## Computed density of states near the Fermi level and work function of films with (110) faces

For 12 films with (110) faces, the table gives the density of states near the Fermi level and work function, as calculated with RPBE in GPAW 26.7.0. Structural relaxation was done separately, with PBEsol.

<table>
<tr><th>crystal</th><th>crystal structure</th><th>film</th><th>DOS within 0.2 eV of the Fermi level (states/eV per atom)</th><th>work function (eV)</th></tr>
<tr><td>CdSe(110)</td><td>rock salt</td><td>12.0 Å</td><td>0.11</td><td>4.8</td></tr>
<tr><td>NiSi2(110)</td><td>fluorite</td><td>11.5 Å</td><td>0.25</td><td>4.5</td></tr>
<tr><td>RuSi(110)</td><td>CsCl type</td><td>12.4 Å</td><td>0.28</td><td>4.8</td></tr>
<tr><td>Nb3WC4(110)</td><td>–</td><td>13 Å, W at the surface</td><td>0.38</td><td>4.6</td></tr>
<tr><td>Nb3VC4(110)</td><td>–</td><td>13 Å, V at the surface</td><td>0.51</td><td>4.1</td></tr>
<tr><td>Al2NiRu(110)</td><td>P4/mmm</td><td>8.4 Å</td><td>0.54</td><td>4.7</td></tr>
<tr><td>Au2W3(110)</td><td>–</td><td>11 Å, Au at the surface</td><td>0.71</td><td>4.8</td></tr>
<tr><td>Fe3Sn(110)</td><td>Fm-3m</td><td>8.4 Å</td><td>0.84</td><td>4.2</td></tr>
<tr><td>FePd(110)</td><td>P4/mmm</td><td>9.4 Å</td><td>0.86</td><td>4.4</td></tr>
<tr><td>TiAu(110)</td><td>Pmma</td><td>6.1 Å</td><td>1.04</td><td>3.8</td></tr>
<tr><td>ZnCo2Sn(110)</td><td>P4/mmm</td><td>6.4 Å</td><td>1.04</td><td>4.4</td></tr>
<tr><td>PtRh(110)</td><td>P4/mmm</td><td>11.6 Å</td><td>1.78</td><td>5.2</td></tr>
</table>

No clear link between density of states near the Fermi level and work function is visible here. PtRh(110) has the highest density of states near the Fermi level in the table, 1.78 states/eV per atom, and CdSe(110) the lowest, 0.11 states/eV per atom.